## A comparison of band gap, ionisation energy and electron affinity in films that contain arsenic

The 8 films that contain arsenic considered here were each calculated with HSE06@PBE, using GPAW 26.7.0, and their band gap, ionisation energy and electron affinity are collected in the table. Structural relaxation was carried out beforehand with a different method, r2SCAN.

| crystal | crystal structure | film | band gap (eV) | ionisation energy (eV) | electron affinity (eV) |
|---|---|---|---|---|---|
| Al4GaAs5(010) | Cm | 6.0 Å | 1.0 | 5.740 | 4.697 |
| AlInAsP(100) | Pmn2_1 | 10.2 Å | 1.7 | 5.739 | 3.996 |
| AlAs(001) | Pa-3 | 10.4 Å | 1.9 | 5.744 | 3.846 |
| In2AsP(11-20) | R3m | 8.5 Å | 1.6 | 5.394 | 3.792 |
| GaAs(110) | zinc blende | 22.0 Å | 1.5 | 5.247 | 3.780 |
| Ga6SbAs5(10-10) | P31m | 18.2 Å | 1.3 | 5.073 | 3.757 |
| Tl3AsSe3(11-20) | R3m | 14.7 Å | 1.5 | 4.986 | 3.437 |
| Cs4CdAsP(11-20) | R3m | 6.2 Å | 0.9 | 2.034 | 1.127 |

With an electron affinity of 4.697 eV, Al4GaAs5(010) stands at the top of the set. Cs4CdAsP(11-20) stands at the bottom, with 1.127 eV. The data suggest a general tendency: where the electron affinity is larger, the ionisation energy is usually higher too. An exception is Al4GaAs5(010). Its electron affinity (4.697 eV) is larger than that of AlAs(001) (3.846 eV), yet its ionisation energy, 5.740 eV, is lower than the 5.744 eV of AlAs(001).